The table lists 13 crystals of space group R3m that contain sulfur with their volume per atom and minimum direct gap. All values were calculated with PBEsol in VASP 6.6.1.

```
crystal	volume per atom (Å³)	minimum direct gap (eV)
Zn5Te2Se2S	23.9	0.35
CuBS2	14.3	0.38
ZnGa4As4S	22.1	0.50
Zn2HgS3	21.2	0.67
Cd2Pb3Te2S3	26.1	0.78
MgCd3Se2S2	25.9	0.82
Cu3TeS3Cl	19.4	0.87
Pb5Se4S	35.7	1.05
Cs2SI3Br3	36.4	1.07
Mg5TeSeS3	25.2	1.11
Pb5Te2SeS2	31.4	1.19
MgZn3CdS5	20.9	1.62
LiSbSO	15.8	1.98
```

Of all crystals in the table, LiSbSO has the largest minimum direct gap and Zn5Te2Se2S the smallest. Across these crystals, the minimum direct gap says little about the volume per atom.